### The work function, density of states near the Fermi level and mean nearest-neighbour distance of films with (100) faces as calculated

The work function, density of states near the Fermi level and mean nearest-neighbour distance shown in the table for 15 films with (100) faces are not measured but computed, using PBEsol as implemented in VASP.

| crystal | crystal structure | film | work function (eV) | DOS within 0.2 eV of the Fermi level (states/eV per atom) | mean nearest-neighbour distance (Å) |
|---|---|---|---|---|---|
| CeIr2Si2(100) | I4/mmm | 4.1 Å | 4.4 | 1.58 | 2.4224 |
| Fe2CoNi(100) | Pmma | 3.5 Å | 4.7 | 1.43 | 2.3912 |
| FeNi2Pd(100) | I4/mmm | 7.3 Å | 4.8 | 1.10 | 2.4762 |
| Fe3Ni2Pt(100) | Cmmm | 5.4 Å | 4.9 | 1.01 | 2.4552 |
| WSO(100) | Cmmm | 10.4 Å | 4.6 | 0.67 | 2.0762 |
| TiRuMo2N2(100) | Imm2 | 8.3 Å | 4.1 | 0.58 | 2.0388 |
| NiAg2Sn(100) | P4/nmm | 4.2 Å | 4.3 | 0.58 | 2.6099 |
| HfTiSi3Ge(100) | C2 | 6.5 Å | 4.2 | 0.56 | 2.5825 |
| InPd2Sb(100) | Pmn2_1 | 5.9 Å | 4.6 | 0.56 | 2.6333 |
| ZrHfC2(100) | P4/nmm | 4.9 Å | 3.6 | 0.55 | 2.2592 |
| WMoSi4(100) | Cmmm | 9.1 Å | 4.4 | 0.46 | 2.5306 |
| ZrHfAl6(100) | I4mm | 9.9 Å | 4.3 | 0.42 | 2.8107 |
| Nb3Al8(100) | C2/m | 13.8 Å | 4.0 | 0.40 | 2.6965 |
| CoNi2IrSi8(100) | – | 8 Å, Ir at the surface | 5.0 | 0.33 | 2.3057 |
| PtSi(100) | Pnma | 13.9 Å | 5.1 | 0.29 | 2.3960 |

The mean nearest-neighbour distance ranges from 2.0388 Å for TiRuMo2N2(100) up to 2.8107 Å for ZrHfAl6(100), so these two crystals mark the smallest and the largest mean nearest-neighbour distance in the table. In this table, the density of states near the Fermi level and the mean nearest-neighbour distance show no clear relation to each other.